Calculated transverse speed of sound and mean nearest-neighbour distance of crystals of space group C2/m

In the table that follows, 10 crystals of space group C2/m are listed together with their transverse speed of sound and mean nearest-neighbour distance, as calculated with CHGNet 0.3.0 in the chgnet package.

```
crystal    transverse speed of sound (km/s)  mean nearest-neighbour distance (Å)
Na2CoSnO4                               2.2                                 2.19
Sr4MnCuO6                               2.8                                 2.14
Na2FeCoF6                               1.5                                 2.12
TaV3O8                                  3.1                                 1.96
Li2TiCoO4                               2.6                                 2.03
Na2MnFeF6                               2.1                                 2.16
Y2Si2O7                                 3.6                                 1.76
Er2Si2O7                                3.0                                 1.75
Lu2Si2O7                                3.1                                 1.74
CaFeBrO2                                2.1                                 2.24
```

- The transverse speed of sound and the mean nearest-neighbour distance are broadly related in the opposite sense, a higher transverse speed of sound usually going with a smaller mean nearest-neighbour distance.
- Comparison of Na2CoSnO4 with Na2FeCoF6 shows a departure from this pattern. The transverse speed of sound of Na2CoSnO4 is higher (2.2 km/s compared with 1.5 km/s), whereas its mean nearest-neighbour distance is larger (2.19 Å compared with 2.12 Å).
- Of all entries, the transverse speed of sound of Y2Si2O7 is the highest, with 3.6 km/s. The transverse speed of sound of Na2FeCoF6 is the lowest, with 1.5 km/s.